Calculations with PET-OMAD-S in UPET gave the density, shear modulus and maximum zone-centre phonon frequency without LO shift listed here for 9 crystals of three elements.

```
crystal,density (g/cm³),shear modulus (GPa),"max. phonon at Γ, no LO shift (cm⁻¹)"
CdNiO4 (Imma),4.50,20.15,846.3
Hf6CN5 (C2/m),13.86,164.74,645.5
Hf3NbN4 (Cmmm),12.72,152.42,574.8
HfW3Si8 (Cmmm),9.48,139.84,394.8
NbWSi4 (C2/m),7.75,137.34,380.8
Ti2AlGa (Pmmm),5.18,61.51,317.2
Mg3Cu3As4 (P-43m),4.78,9.87,275.1
GaIn4As5 (R3m),5.52,25.82,243.8
Zn3CuAg (P3m1),7.97,30.68,238.4
```

At 164.74 GPa, the shear modulus of Hf6CN5 is the highest in the table. The lowest is that of Mg3Cu3As4, at 9.87 GPa. Crystals with a higher density mostly have a higher shear modulus as well.

The tendency does not hold for Mg3Cu3As4 and CdNiO4. Although the density of Mg3Cu3As4, 4.78 g/cm³, is higher than that of CdNiO4, 4.50 g/cm³, its shear modulus of 9.87 GPa is lower than the 20.15 GPa of CdNiO4. Averaged over the 3 crystals that contain hafnium, the shear modulus is 152.33 GPa. For the rest it is 47.56 GPa.